# Computed Debye temperature, Poisson's ratio, estimated Vickers hardness and maximum zone-centre phonon frequency without LO shift for elemental crystals

Below are Debye temperature, Poisson's ratio, estimated Vickers hardness and maximum zone-centre phonon frequency without LO shift for 11 elemental crystals. All numbers come from our own LDA calculations in CP2K.

| crystal | structure | elastic Debye temperature (K) | Poisson's ratio | estimated Vickers hardness (GPa) | max. phonon at Γ, no LO shift (cm⁻¹) |
|---|---|---|---|---|---|
| C | diamond | 2268.19 | 0.074 | 83.15 | 1331.9 |
| Si | C2/m | 599.40 | 0.236 | 8.52 | 542.8 |
| Si | Cmcm | 566.25 | 0.254 | 7.48 | 538.6 |
| Si | diamond | 643.23 | 0.223 | 9.94 | 519.8 |
| Si | P6_3/mmc | 637.41 | 0.227 | 9.77 | 514.7 |
| Si | R-3 | 636.28 | 0.199 | 10.18 | 487.7 |
| Si | Ia-3 | 639.84 | 0.208 | 10.23 | 461.4 |
| Ge | P6_3/mmc | 367.13 | 0.205 | 8.12 | 297.3 |
| Ge | diamond | 371.18 | 0.198 | 8.31 | 295.7 |
| Sn | P6_3/mmc | 222.28 | 0.248 | 4.20 | 198.7 |
| Sn | diamond | 222.15 | 0.247 | 4.20 | 195.7 |

The maximum zone-centre phonon frequency without LO shift and the Debye temperature tend to rise together here: a higher maximum zone-centre phonon frequency without LO shift usually comes with a higher Debye temperature. Si (Cmcm) and Si (Ia-3) do not fit the tendency. With the higher maximum zone-centre phonon frequency without LO shift (538.6 cm⁻¹ against 461.4 cm⁻¹), Si (Cmcm) still has the lower Debye temperature (566.25 K against 639.84 K). The comparison of Si (C2/m) with Si (diamond) yields a further exception. Here Si (C2/m) shows the higher maximum zone-centre phonon frequency without LO shift, 542.8 cm⁻¹ against 519.8 cm⁻¹ for Si (diamond), and still its Debye temperature is lower, namely 599.40 K rather than 643.23 K. The maximum zone-centre phonon frequency without LO shift spans from 195.7 cm⁻¹ for Sn (diamond) to 1331.9 cm⁻¹ for C.